## Results for crystals of space group Pm: formation energies

For 13 crystals of space group Pm, the formation energies were calculated with PBEsol. The calculations were performed with GPAW 26.7.0, and the results are collected in the table. The mean atomic mass is not a calculated quantity. It follows directly from the chemical formula.

| crystal | mean atomic mass (u) | formation energy (eV/atom) |
|---|---|---|
| TiNi2PdSi4 | 48.00 | -0.51 |
| ZrHf2SnO8 | 57.91 | -3.05 |
| HfTiV2O8 | 38.02 | -2.70 |
| CoRuSi | 62.70 | -0.44 |
| Al3In3Co2Ag2 | 75.90 | -0.15 |
| Al5GaSb6 | 77.93 | -0.13 |
| Na2PNO6 | 18.70 | -1.49 |
| NiPtIr2Ge4 | 116.09 | -0.42 |
| Al2GaInSb2As2 | 78.98 | -0.20 |
| ZnHg3Te2Se2 | 135.04 | -0.24 |
| Na2AsPH8O10 | 14.54 | -1.47 |
| MgZn3O4 | 35.56 | -1.76 |
| TaNb2MoAs8 | 88.51 | -0.50 |

The mean atomic masses and formation energies in the table are broadly correlated: crystals with a higher mean atomic mass mostly show a higher formation energy. An exception to this trend is ZrHf2SnO8: its mean atomic mass is higher than that of Na2AsPH8O10 (57.91 u vs 14.54 u), yet its formation energy is lower (-3.05 eV/atom vs -1.47 eV/atom). A further exception is found for NiPtIr2Ge4 and Al3In3Co2Ag2: NiPtIr2Ge4 has the higher mean atomic mass of the two (116.09 u against 75.90 u), yet its formation energy (-0.42 eV/atom) is lower than that of Al3In3Co2Ag2 (-0.15 eV/atom). Averaged over the 5 crystals that contain oxygen, the formation energy is -2.09 eV/atom. For the other crystals, the average is -0.32 eV/atom. The formation energy ranges from -3.05 eV/atom for ZrHf2SnO8 to -0.13 eV/atom for Al5GaSb6.